## Change in volume per atom, maximum gap near the Fermi level and distance to the site's neighbours of indium-doped crystals: Calculated Values

The table lists the change in volume per atom, maximum gap near the Fermi level and distance to the site's neighbours of 6 indium-doped crystals, calculated with r2SCAN+SOC in the unnamed plane-wave code.

```
crystal    crystal structure                      defect  change in volume (%)  max. gap near the Fermi level (eV)  mean distance to neighbours (Å)
ZnGeO3                   R3c  In-doped, cell of 40 atoms                   3.6                               2.404                             2.12
AlGa3O6                   R3  In-doped, cell of 40 atoms                   3.0                               3.766                             2.12
BeAg2SiS4                I-4  In-doped, cell of 40 atoms                   2.1                               2.499                             2.44
Cu2HgGeS4             Pmn2_1  In-doped, cell of 32 atoms                   1.8                               0.395                             2.46
ZnGeP2                 I-42d  In-doped, cell of 40 atoms                   1.6                               1.435                             2.52
MgGeP2                 I-42d  In-doped, cell of 40 atoms                   1.3                               1.779                             2.53
```

Where the change in volume per atom is larger, the distance to the site's neighbours is usually smaller.